Calculated volume per atom, maximum zone-centre phonon frequency without LO shift and minimum optical phonon frequency for crystals of space group P-3m1

We calculated the volume per atom, maximum zone-centre phonon frequency without LO shift and minimum optical phonon frequency of 10 crystals of space group P-3m1 with PBEsol, using VASP. The results are listed below.

| crystal | volume per atom (Å³) | max. phonon at Γ, no LO shift (cm⁻¹) | min. optical phonon at Γ (cm⁻¹) |
|---|---|---|---|
| ScAlN2 | 9.76 | 748 | 125.2 |
| Ca2MgO3 | 12.16 | 557 | 163.9 |
| LaAlO3 | 12.47 | 698 | -129.2 |
| Lu2MgC2 | 14.77 | 468 | 145.2 |
| VCrSe2 | 16.56 | 234 | 171.3 |
| CaBe2As2 | 17.31 | 469 | 84.1 |
| CoPdSn2 | 18.02 | 234 | 142.1 |
| MgZn2Se3 | 19.01 | 278 | -45.9 |
| SrMg2As2 | 24.61 | 266 | 106.3 |
| CaHg2Sb2 | 28.28 | 143 | 28.8 |

The volume per atom ranges from 9.76 Å³ for ScAlN2 to 28.28 Å³ for CaHg2Sb2. Compared pair by pair, the crystal whose volume per atom is larger usually has the lower maximum zone-centre phonon frequency without LO shift. MgZn2Se3 and VCrSe2 run counter to this tendency. The volume per atom of MgZn2Se3 (19.01 Å³) exceeds that of VCrSe2 (16.56 Å³), whereas the maximum zone-centre phonon frequency without LO shift of MgZn2Se3 (278 cm⁻¹) is higher than that of VCrSe2 (234 cm⁻¹).

In this table, imaginary frequencies carry a negative sign. Any such value indicates that the structure is not stable in its present form.